## Crystals of space group Pm compared by volume per atom, formation energy and maximum atomic spin moment

Below are the volume per atom, formation energy and maximum atomic spin moment of 11 crystals of space group Pm. The values are results of PBEsol calculations carried out with VASP 6.6.1.

\begin{tabular}{lrrr}
\hline
crystal & volume per atom (Å³) & formation energy (eV/atom) & max. spin moment of an atom (μB) \\
\hline
Mg3Co5O8 & 11.13 & -1.40 & 2.586 \\
Mn3FeCo4P4 & 10.74 & -0.71 & 2.558 \\
MnFe4Co & 10.82 & 0.05 & 2.388 \\
Fe6Ni2As3P & 11.58 & -0.27 & 1.805 \\
Fe6Ni2AsP3 & 10.91 & -0.49 & 1.645 \\
CoNi5Cu2 & 10.59 & 0.03 & 1.642 \\
NbVIr2O8 & 10.73 & -1.74 & 1.206 \\
Co3Pd3Si2Ge & 12.74 & -0.42 & 1.053 \\
VNi2Pd3SiGe2 & 13.53 & -0.40 & 1.002 \\
MgZn2CuO4 & 11.74 & -1.50 & 0.560 \\
Fe2NiPdB4 & 8.29 & -0.29 & 0.465 \\
\hline
\end{tabular}

The maximum atomic spin moment is largest for Mg3Co5O8 (2.586 μB) and smallest for Fe2NiPdB4 (0.465 μB). Comparing the volume per atom with the maximum atomic spin moment for these crystals gives no clear relation.